# Table of effective hole mass, volume per atom, density and minimum direct gap for crystals that contain barium

Each row is one of 7 crystals that contain barium. The columns give the effective hole mass, volume per atom, density and minimum direct gap. These are calculated values, obtained with PBEsol in GPAW 26.7.0.

| crystal | hole mass (mₑ) | volume per atom (Å³) | density (g/cm³) | minimum direct gap (eV) |
|---|---|---|---|---|
| Ba3Pb3P4S16 (C2/m) | 0.880 | 23.92 | 4.46 | 1.70 |
| BaCdPF (P4/nmm) | 0.432 | 21.74 | 5.72 | 1.05 |
| Ba4TeSe3 (Pm-3m) | 0.388 | 37.24 | 5.09 | 1.65 |
| Ba2BiSbO6 (C2/m) | 0.784 | 15.57 | 7.48 | 2.73 |
| BaZrN2 (P4/nmm) | 0.439 | 17.82 | 5.98 | 0.92 |
| BaSrHf2O6 (Cmmm) | 1.213 | 14.13 | 7.97 | 3.68 |
| BaSrHf2O6 (R3m) | 1.211 | 14.22 | 7.92 | 3.58 |

Sorting by density roughly reverses the order by volume per atom. Crystals with a higher density mostly have a smaller volume per atom. The trend does not hold for Ba4TeSe3 and Ba3Pb3P4S16. Density: 5.09 g/cm³ for Ba4TeSe3, 4.46 g/cm³ for Ba3Pb3P4S16. Volume per atom: 37.24 Å³ for Ba4TeSe3, 23.92 Å³ for Ba3Pb3P4S16. So Ba4TeSe3 has the higher density, but its volume per atom is larger. Ba4TeSe3 has more volume per atom than Ba3Pb3P4S16. It is still denser, because its mean atomic mass is higher: 114.2 u compared with 64.2 u. Density depends only on these two quantities.